**Effective hole mass, birefringence and refractive index across crystals that contain aluminium**

We calculated effective hole mass, birefringence and refractive index for 6 crystals that contain aluminium with PBEsol, using VASP. The table gives the results.

\begin{tabular}{lrrr}
\hline
crystal & hole mass (mₑ) & birefringence, extraordinary less ordinary index & long-wavelength refractive index \\
\hline
AlGa3P4 (P-43m) & 0.244 & 0.000 & 3.165 \\
GaAl3N4 (P3m1) & 0.709 & 0.045 & 2.200 \\
Ba2NbAlO6 (Fm-3m) & 1.119 & 0.000 & 2.223 \\
ScAl3N4 (P3m1) & 1.334 & -0.004 & 2.308 \\
LaAlO3 (P-3m1) & 1.431 & -0.166 & 2.225 \\
ScAl2GaN4 (I-4) & 2.327 & -0.017 & 2.388 \\
\hline
\end{tabular}

In most cases, the birefringence decreases as the effective hole mass increases. Against this tendency, GaAl3N4 has a larger effective hole mass than AlGa3P4 (0.709 mₑ against 0.244 mₑ) and still a higher birefringence (0.045 against 0.000). ScAl2GaN4 has the largest effective hole mass in the table, 2.327 mₑ. The smallest effective hole mass, 0.244 mₑ, belongs to AlGa3P4.